Films that contain oxygen: band gap and electron affinity

The 11 films that contain oxygen in the table below were treated with r2SCAN in the unnamed plane-wave code, and their calculated band gap and electron affinity are listed. Prior to these calculations, all structures were relaxed with PBEsol.

\begin{tabular}{lrrrr}
\hline
crystal & crystal structure & film & band gap (eV) & electron affinity (eV) \\
\hline
Ca4Bi2O(100) & I4/mmm & 4.7 Å & 0.82 & 2.5 \\
Sc2Si2O7(110) & C2/m & 15.2 Å & 4.67 & 2.8 \\
HfTiO4(100) & C2/m & 6.0 Å & 4.18 & 3.9 \\
In4Te3O3(010) & Cm & 4.2 Å & 1.84 & 4.0 \\
SiO2(010) & Pna2\_1 & 7.0 Å & 4.24 & 4.1 \\
Ag2O(111) & Pn-3m & 8.2 Å & 0.77 & 4.4 \\
Zn2CuPbO4(110) & – & 8 Å, Pb at the surface & 0.37 & 4.4 \\
ZnGeO3(11-20) & R-3 & 5.0 Å & 2.62 & 4.8 \\
TiVO4(010) & Pc & 9.1 Å & 0.29 & 5.4 \\
TiCrO4(100) & Pmn2\_1 & 5.8 Å & 0.56 & 5.5 \\
RuWO4(100) & P-42\_1m & 7.1 Å & 0.28 & 5.6 \\
\hline
\end{tabular}

In general, the electron affinity tends to be smaller where the band gap is larger. The comparison of SiO2(010) with Ca4Bi2O(100) runs counter to this trend. Although SiO2(010) has the larger band gap of the two (4.24 eV against 0.82 eV), its electron affinity is larger (4.1 eV against 2.5 eV).